The change in volume per atom and distance to the site's neighbours of point defects in crystals that contain oxygen

This table lists the change in volume per atom and distance to the site's neighbours of 10 point defects in crystals that contain oxygen. All values were calculated with PBE in GPAW.

| crystal | crystal structure | defect | change in volume (%) | mean distance to neighbours (Å) |
|---|---|---|---|---|
| Zn3CdO4 | P3m1 | 6.25% N | -0.201 | 1.9725 |
| HfO2 | P2_1/c | 12.5% Ta | -0.695 | 2.1278 |
| BaSrTi2O6 | R3m | 8.33% Cl | 5.251 | 2.4590 |
| TiO2 | P6_222 | 16.7% Br | 15.787 | 2.5479 |
| ScInCu2O4 | P-3m1 | 25% Zn | 1.315 | 1.9901 |
| BaZrO3 | cubic perovskite | 16.7% N | 2.040 | 2.1928 |
| SiO2 | rutile | 12.5% F | 12.640 | 2.0400 |
| CdO | zinc blende | 25% Y | 3.370 | 2.1630 |
| BaTi2As2O | P4/mmm | La-doped, cell of 24 atoms | -3.011 | 3.8084 |
| WO3 | P4/nmm | 25% Ta | 1.653 | 1.9487 |

Look at the distance to the site's neighbours and change in volume per atom columns side by side. No clear trend appears in this set. Which crystal has the largest distance to the site's neighbours? It is La-doped BaTi2As2O, at 3.8084 Å. The smallest belongs to WO3 with 25% Ta, at 1.9487 Å. Look at the 3 crystals that contain titanium. On average their distance to the site's neighbours is 2.9384 Å. For all the others it is 2.0621 Å.